### Crystals of space group Amm2: mean nearest-neighbour distance and maximum zone-centre phonon frequency without LO shift

Calculated values of mean nearest-neighbour distance and maximum zone-centre phonon frequency without LO shift are given below for 14 crystals of space group Amm2. All were obtained with MACE-MPA-0 using MACE 0.3.16.

```
crystal	mean nearest-neighbour distance (Å)	max. phonon at Γ, no LO shift (cm⁻¹)
LiCu3O8	1.767	777.0
HfTiFe2H2	1.871	1098.2
TiWO5	1.913	799.8
Cu4Hg2GeSnO8	1.944	650.9
PbTiO3	1.986	586.6
Mg2ZnGeO4	2.005	535.7
NbPb2BiO6	2.089	754.9
SnPbO3	2.125	589.8
MgHg3O4	2.126	501.5
SrCaZr2O6	2.128	776.1
FeCoP	2.211	402.3
Ta2Au2P3Cl3	2.481	337.5
Ti3Pd2PtGe3	2.567	241.0
Mn5ZnIr2	2.607	229.7
```

The maximum zone-centre phonon frequency without LO shift is mostly lower where the mean nearest-neighbour distance is larger. Against this trend, the maximum zone-centre phonon frequency without LO shift of SrCaZr2O6 (776.1 cm⁻¹) is higher than that of PbTiO3 (586.6 cm⁻¹), even though the mean nearest-neighbour distance of SrCaZr2O6 (2.128 Å) is larger than that of PbTiO3 (1.986 Å). Also inconsistent with the tendency are the values for SnPbO3 and Mg2ZnGeO4. The maximum zone-centre phonon frequency without LO shift of SnPbO3 is higher (589.8 cm⁻¹ against 535.7 cm⁻¹), even though SnPbO3 has the larger mean nearest-neighbour distance (2.125 Å against 2.005 Å). The highest maximum zone-centre phonon frequency without LO shift in the table is found for HfTiFe2H2 (1098.2 cm⁻¹), the lowest for Mn5ZnIr2 (229.7 cm⁻¹).